**Crystals that contain germanium: net spin moment per atom, degree of spin polarisation near the Fermi level and density of states near the Fermi level**

Below are 9 crystals that contain germanium. For each, net spin moment per atom, degree of spin polarisation near the Fermi level and density of states near the Fermi level were computed with TPSS in VASP 6.6.1. The structures were relaxed beforehand with PBE. These calculations do not show whether all of these crystals can be made. Some exist only on paper.

| crystal | net moment per atom (μB) | degree of spin polarisation (%) | DOS within 0.2 eV of the Fermi level (states/eV per atom) |
|---|---|---|---|
| TaVGe2 (R-3m) | 0.28 | 41.9 | 1.0 |
| Cr3Fe3Ge2 (P-6m2) | 0.75 | 1.5 | 0.8 |
| Mn2CdFe4Ge (R-3m) | 1.44 | 8.0 | 1.2 |
| Mn5NiGeSn (Amm2) | 1.12 | 3.5 | 0.8 |
| FeNiGe (P6_3/mmc) | 0.82 | 58.9 | 1.0 |
| LaMn2Ge2 (I4/mmm) | 0.84 | 40.0 | 0.6 |
| Fe5NiGeSn (Amm2) | 1.48 | 10.2 | 0.6 |
| LaMn2Ge2C (P4/mmm) | 0.22 | 7.9 | 0.6 |
| Co5Si3Ge2 (P4/mmm) | 0.33 | 24.4 | 0.5 |

No crystal in the table exceeds Fe5NiGeSn in net spin moment per atom, at 1.48 μB. None falls below LaMn2Ge2C, at 0.22 μB. Here the density of states near the Fermi level of a crystal does not help to predict its net spin moment per atom. Of the crystals, 4 contain iron. Their mean net spin moment per atom is 1.12 μB, against 0.56 μB for the others.